# Results for crystals that contain nitrogen: Young's modulus, electron mean free path at 300 K and elastic constant C33

Calculated values of Young's modulus, electron mean free path at 300 K and elastic constant C33 follow for 9 crystals that contain nitrogen. Method: PBEsol. Program: unnamed code.

| crystal | structure | Young's modulus (GPa) | electron mean free path at 300 K (nm) | C33 (GPa) |
|---|---|---|---|---|
| Hf2WCN2 | P3m1 | 454 | 3 | 766.1 |
| V2InN | P6_3/mmc | 235 | 3 | 287.1 |
| Zr2HfTiN4 | P4/mmm | 424 | 4 | 616.4 |
| TaNbCN | P-6m2 | 477 | 5 | 824.2 |
| Zr2HfN3 | I4/mmm | 410 | 6 | 600.3 |
| Hf2AlN | R-3m | 237 | 8 | 258.4 |
| ZrHf3N4 | P-6m2 | 431 | 9 | 565.3 |
| Ti2SiN | R3m | 307 | 13 | 386.1 |
| TaNb5N6 | P-6m2 | 539 | 15 | 671.3 |

There is no clear trend between the Young's modulus and the electron mean free path at 300 K here. Zr2HfTiN4 and ZrHf3N4 have nearly the same Young's modulus (424 GPa and 431 GPa). Their electron mean free path at 300 K differs clearly: 4 nm against 9 nm.